### A survey of surface energy and mean nearest-neighbour distance in films with (10-10) faces that contain selenium

Here we compare 11 films with (10-10) faces that contain selenium in terms of their surface energy and mean nearest-neighbour distance. The values were computed with PET-OMat-S, using UPET.

```
crystal	crystal structure	film	surface energy (J/m²)	mean nearest-neighbour distance (Å)
CdPbSe2(10-10)	P6_3mc	7.3 Å	0.094	2.729
MnCrSe2(10-10)	P-3m1	13.2 Å	0.413	2.624
Pb4SeS3(10-10)	R-3m	3.6 Å	0.362	2.692
ZnSe(10-10)	wurtzite	10.3 Å	0.272	2.430
NiSe(10-10)	NiAs type	9.5 Å	0.449	2.458
Sr4Se3S(10-10)	R-3m	5.0 Å	0.669	2.934
Pb3Te2Se(10-10)	P-3m1	11.6 Å	0.317	3.041
SnPb2Te2Se(10-10)	P-3m1	7.8 Å	0.285	2.975
TiSe(10-10)	NiAs type	11.6 Å	0.650	2.534
CdPbSeS(10-10)	P6_3mc	10.7 Å	0.133	2.683
CdSe(10-10)	wurtzite	15.2 Å	0.236	2.647
```

The surface energy spans a range from 0.094 J/m² for CdPbSe2(10-10) to 0.669 J/m² for Sr4Se3S(10-10). No clear connection between the mean nearest-neighbour distance and the surface energy emerges from these data. For the 3 crystals that contain cadmium, the surface energy averages 0.154 J/m². The other crystals in the table average 0.427 J/m².